The table lists the mean nearest-neighbour distance and surface energy of 11 films with (100) faces that contain nitrogen, calculated with PBE in VASP 6.6.1.

```
crystal         crystal structure   film  mean nearest-neighbour distance (Å)  surface energy (J/m²)
B3AsN2(100)                  Imm2  8.6 Å                                1.630                  0.117
ScB2N3(100)                  C2/m  5.3 Å                                1.590                  0.162
AlGa2As2N(100)              I-4m2  7.6 Å                                2.205                  0.490
Sc5AlN6(100)                 C2/m  6.7 Å                                2.145                  1.050
YInN2(100)                 P4/nmm  6.9 Å                                2.258                  1.584
WMo3N2(100)                  Imm2  4.2 Å                                2.102                  1.972
ZrTiN(100)                 Pmn2_1  7.9 Å                                2.068                  2.234
TaWN2(100)                   Imm2  5.8 Å                                2.106                  2.293
YSc2Al2N5(100)               C2/m  9.2 Å                                1.996                  2.659
Ta2Nb3N5(100)                  C2  5.2 Å                                2.077                  2.978
Al4GaN5(100)                 C2/m  8.4 Å                                1.907                  3.834
```

We saw no clear link between the surface energy and the mean nearest-neighbour distance of these crystals.